### Band gaps for a set of crystals that contain indium

Calculations with LDA in CP2K gave the band gaps of 9 crystals that contain indium, which are listed here. The mean atomic mass is not a calculated result but follows from the formula.

```
crystal,band gap (eV),mean atomic mass (u)
YIn3O6 (R3),2.020,53
Al5InN6 (P3m1),1.670,28
AlInS3 (R3c),1.547,48
Al3InAs4 (P-4m2),1.289,62
ScIn3N4 (Pm-3m),0.285,56
AlInPI (P4mm),0.000,75
InTe (I4/mcm),0.000,121
GaIn3As4 (P3m1),0.000,89
AlInSe2 (I4/mcm),0.000,75
```

Across the table, the mean atomic mass generally falls as the band gap rises. YIn3O6 and Al5InN6 run against this tendency: YIn3O6 has the larger band gap (2.020 eV against 1.670 eV), yet its mean atomic mass is higher (53 u against 28 u). With LDA, calculated band gaps are typically below the measured values.